# Density and mean nearest-neighbour distance for a set of crystals of space group P-4m2

The density and mean nearest-neighbour distance of 7 crystals of space group P-4m2 were calculated with PBEsol in Quantum ESPRESSO 7.5, and the results are collected in the following table. Of the quantities in the table, the mean atomic mass alone is fixed by the formula and is not a calculated result.

```
crystal   mean atomic mass (u)  density (g/cm³)  mean nearest-neighbour distance (Å)
FePd3Pt4                   144             16.6                               2.6996
InCuTe2                    108              6.1                               2.6261
GaBSb2                      81              5.9                               2.4006
Si3Pb                       73              5.0                               2.4517
AlBSb2                      70              5.0                               2.4127
Al6AsP5                     33              2.6                               2.3777
TiSiC2                      25              3.6                               1.9360
```

No crystal in the table exceeds the mean nearest-neighbour distance of FePd3Pt4 (2.6996 Å), and none falls below that of TiSiC2 (1.9360 Å). A higher mean atomic mass is, for most entries, accompanied by a larger mean nearest-neighbour distance. The trend does not hold for GaBSb2 and Si3Pb. Although the mean atomic mass of GaBSb2, 81 u, is higher than that of Si3Pb, 73 u, the mean nearest-neighbour distance of GaBSb2 (2.4006 Å) is smaller than that of Si3Pb (2.4517 Å).